Values of mean nearest-neighbour distance and density in crystals of space group R-3m that contain tellurium

This entry gives the calculated mean nearest-neighbour distance and density for 13 crystals of space group R-3m that contain tellurium, obtained with LDA in CP2K 2026.2. The calculations do not produce the mean atomic mass. The formula alone determines it.

```
crystal	mean atomic mass (u)	mean nearest-neighbour distance (Å)	density (g/cm³)
Zn5TeS4	58.27	2.4969	5.774
Mg7Te6Se	72.48	2.9160	4.809
Sc4Te3	80.37	2.8482	5.488
Cd4TeS3	84.18	2.7288	6.594
Sc2Te3	94.54	2.8299	5.615
MgCdTe2	97.98	2.9727	6.162
In2Te2S	103.38	2.8399	6.410
GeSnTe2	111.63	3.0019	6.632
GeBi2Te2Se2	129.10	2.8887	7.882
GeBiSbTe4	130.54	2.9881	7.134
CuBiTe2	131.93	2.8672	8.589
HgCdTe2	142.05	2.9815	8.833
CdPbTe2	143.70	3.0432	8.166
```

In most pairs of crystals, the one with the higher mean atomic mass also has the higher density. Sc4Te3 runs against this trend. Its mean atomic mass is higher than that of Zn5TeS4 (80.37 u against 58.27 u), yet its density is lower (5.488 g/cm³ against 5.774 g/cm³). The lower density of Sc4Te3 compared with Zn5TeS4 comes from the volume per atom, 24.3 Å³ against 16.8 Å³. This outweighs the heavier atoms of Sc4Te3. Among the crystals that contain bismuth, 3 in number, the density averages 7.868 g/cm³. Among the rest it averages 6.448 g/cm³. At 8.833 g/cm³, the density of HgCdTe2 is the highest in the table. The lowest density belongs to Mg7Te6Se, with 4.809 g/cm³.